We calculate the formation energy and Poisson's ratio of 13 crystals of space group R3 with SevenNet-0 in SevenNet 0.13.0, and the table below gives the results.

| crystal | formation energy (eV/atom) | Poisson's ratio |
|---|---|---|
| ZrHf3WMoN6 | -1.0614 | 0.324 |
| MgZn5O6 | -1.6722 | 0.360 |
| Al2SnPbO6 | -2.0895 | 0.297 |
| LuAl2GaO6 | -2.8665 | 0.299 |
| Mg2Zn3CdO6 | -1.7878 | 0.356 |
| GaAuSn2O6 | -1.2301 | 0.401 |
| YAlIn2O6 | -2.3801 | 0.323 |
| Mg2GeSnO6 | -2.1300 | 0.293 |
| MgCdSn2O6 | -1.7733 | 0.324 |
| AlIn3O6 | -1.9074 | 0.323 |
| AlGa3O6 | -2.1473 | 0.318 |
| AlBi3O6 | -1.5970 | 0.410 |
| CaZn5O6 | -1.6928 | 0.368 |

The Poisson's ratio is highest for AlBi3O6, at 0.410, and lowest for Mg2GeSnO6, at 0.293. We see Poisson's ratio and formation energy move together in most rows: a crystal with a higher Poisson's ratio usually has a higher formation energy. CaZn5O6 and ZrHf3WMoN6 go against this tendency. The Poisson's ratio of CaZn5O6 is higher (0.368 against 0.324), yet its formation energy is lower (-1.6928 eV/atom against -1.0614 eV/atom). The comparison of YAlIn2O6 with Al2SnPbO6 gives a further exception. Although YAlIn2O6 has the higher Poisson's ratio, with 0.323 against 0.297, its formation energy (-2.3801 eV/atom) is lower than the value for Al2SnPbO6 (-2.0895 eV/atom).